# Electron affinity, minimum direct gap and ionisation energy of films with (100) faces

Using the unnamed code, I obtained the electron affinity, minimum direct gap and ionisation energy of 6 films with (100) faces at the PBE0 level. These calculated values are listed in the table. The structures used here had been relaxed with PBE in advance.

```
crystal         crystal structure    film  electron affinity (eV)  minimum direct gap (eV)  ionisation energy (eV)
YScInN3(100)                 Imm2  10.0 Å                     3.1                     1.45                    4.60
Y2ScInN4(100)              I4/mmm   4.8 Å                     2.1                     2.03                    4.12
ZrTi3O8(100)                 Cmmm   9.9 Å                     5.1                     3.73                    8.83
Sr2TiSnO6(100)               I4/m   8.5 Å                     2.9                     4.68                    7.53
SrCaTi2O6(100)              I-42m  10.9 Å                     2.7                     4.85                    7.60
ScPO4(100)                    I-4   5.7 Å                     2.0                     7.34                    9.35
```

The calculated minimum direct gap is smallest for YScInN3(100), with 1.45 eV, and largest for ScPO4(100), with 7.34 eV. The minimum direct gap and the ionisation energy broadly go together in this table. A larger minimum direct gap usually comes with a higher ionisation energy. An exception is Y2ScInN4(100): its minimum direct gap of 2.03 eV is larger than that of YScInN3(100) (1.45 eV), but its ionisation energy is lower, 4.12 eV compared with 4.60 eV.